**Calculated density of states near the Fermi level and net spin moment per atom of crystals that contain ruthenium**

The density of states near the Fermi level and net spin moment per atom of 8 crystals that contain ruthenium were computed with PBE. CP2K 2026.2 was used for all runs, and the table shows the results. The structures used here were relaxed with PBEsol before these calculations were made.

<table>
<tr><th>crystal</th><th>DOS within 0.2 eV of the Fermi level (states/eV per atom)</th><th>net moment per atom (μB)</th></tr>
<tr><td>BaSrRu2O6 (Imm2)</td><td>1.06</td><td>0.0</td></tr>
<tr><td>AlCoRu (Cmcm)</td><td>0.80</td><td>0.7</td></tr>
<tr><td>La2AlRuO6 (I4/m)</td><td>0.43</td><td>0.1</td></tr>
<tr><td>BaCaRu2O6 (Pm)</td><td>1.04</td><td>0.0</td></tr>
<tr><td>Ba2RuSnO6 (Fm-3m)</td><td>0.45</td><td>0.2</td></tr>
<tr><td>Al5Ni2IrRu (Pmm2)</td><td>0.81</td><td>0.0</td></tr>
<tr><td>Ba2TaRuO6 (Fm-3m)</td><td>0.34</td><td>0.1</td></tr>
<tr><td>RuPbO3 (I4/mcm)</td><td>0.98</td><td>0.0</td></tr>
</table>

The net spin moment per atom and the density of states near the Fermi level tend to move in opposite directions. A larger net spin moment per atom usually comes with a lower density of states near the Fermi level. AlCoRu and Ba2TaRuO6 go against this. AlCoRu has a larger net spin moment per atom (0.7 μB against 0.1 μB), yet its density of states near the Fermi level is higher (0.80 states/eV per atom against 0.34 states/eV per atom). Of all crystals in the table, BaSrRu2O6 has the highest density of states near the Fermi level and Ba2TaRuO6 the lowest.